Calculated values (PBE, the unnamed code) of the maximum zone-centre phonon frequency without LO shift and maximum atomic spin moment are listed for 9 crystals of space group R3. The calculations say nothing about whether every one of these crystals can be made. Some have only been described on paper.

```
crystal    max. phonon at Γ, no LO shift (cm⁻¹)  max. spin moment of an atom (μB)
MnBiO3                                   557.17                               3.8
Hf2FeCuO6                                626.00                               3.7
Zr2FeCuO6                                611.38                               3.7
FeCuSn2O6                                552.64                               3.7
HfZnFe2O6                                626.94                               3.5
AlFe2BiO6                                595.82                               3.5
VCr2AlO6                                 631.77                               2.4
NiSbO3                                   538.00                               1.4
CdCuSn2O6                                557.26                               0.6
```

The maximum atomic spin moment does not follow the maximum zone-centre phonon frequency without LO shift in any clear way. Similar maximum zone-centre phonon frequency without LO shift, different maximum atomic spin moment: MnBiO3 has 557.17 cm⁻¹ and 3.8 μB, CdCuSn2O6 has 557.26 cm⁻¹ and 0.6 μB.